## Computed maximum zone-centre phonon frequency without LO shift and mean nearest-neighbour distance for crystals that contain arsenic

The maximum zone-centre phonon frequency without LO shift and mean nearest-neighbour distance given here for 7 crystals that contain arsenic are results of optB86b-vdW calculations run in VASP 6.6.1. The mean atomic mass column is derived from the formula, not from the calculations.

| crystal | structure | mean atomic mass (u) | max. phonon at Γ, no LO shift (cm⁻¹) | mean nearest-neighbour distance (Å) |
|---|---|---|---|---|
| NbAs | I4_1md | 84 | 259.6 | 2.629 |
| Na3As | P6_3/mmc | 36 | 215.3 | 2.942 |
| AlAs | zinc blende | 51 | 350.6 | 2.472 |
| BAs | zinc blende | 43 | 680.7 | 2.082 |
| GaAs | zinc blende | 72 | 258.1 | 2.471 |
| InAs | zinc blende | 95 | 204.0 | 2.660 |
| TiAs | NiAs type | 61 | 271.9 | 2.598 |

The highest maximum zone-centre phonon frequency without LO shift in the table belongs to BAs, at 680.7 cm⁻¹, and the lowest to InAs, at 204.0 cm⁻¹. In general, the mean nearest-neighbour distance is smaller where the maximum zone-centre phonon frequency without LO shift is higher. TiAs has a higher maximum zone-centre phonon frequency without LO shift than GaAs, 271.9 cm⁻¹ against 258.1 cm⁻¹. Its mean nearest-neighbour distance is nevertheless larger, 2.598 Å against 2.471 Å. The maximum zone-centre phonon frequency without LO shift drops steadily along BAs 680.7 cm⁻¹, AlAs 350.6 cm⁻¹, GaAs 258.1 cm⁻¹, InAs 204.0 cm⁻¹, where one element moves down its group.